Table of lattice parameter a, transverse speed of sound, heat capacity at 300 K and Grüneisen parameter for crystals of space group I-42m that contain sulfur

The table lists lattice parameter a, transverse speed of sound, heat capacity at 300 K and Grüneisen parameter for 7 crystals of space group I-42m that contain sulfur. All values were calculated with PET-OMAD-S in UPET.

\begin{tabular}{lrrrr}
\hline
crystal & a (Å) & transverse speed of sound (km/s) & isobaric heat capacity at 300 K (J/(K·mol of atoms)) & Grüneisen parameter at 300 K \\
\hline
Hf4SiGe3S4 & 5.04 & 2.91 & 23.12 & 1.6 \\
Hf4Si3GeS4 & 4.98 & 3.16 & 22.56 & 1.4 \\
ZnCu2GeS4 & 5.25 & 2.70 & 22.66 & 0.9 \\
Cu2ZnSnS4 & 5.37 & 2.43 & 22.92 & 0.9 \\
Cu2HgSiS4 & 5.40 & 2.27 & 22.32 & 0.9 \\
Li2ZnSnS4 & 5.39 & 2.38 & 22.02 & 0.8 \\
ZnAg2SnS4 & 5.47 & 2.00 & 23.11 & 0.5 \\
\hline
\end{tabular}

Sorted by transverse speed of sound, the crystals stand in exactly the reverse order of the ranking by lattice parameter a. There is no exception. Of all crystals in the table, ZnAg2SnS4 has the largest lattice parameter a, with 5.47 Å. Hf4Si3GeS4 has the smallest, with 4.98 Å.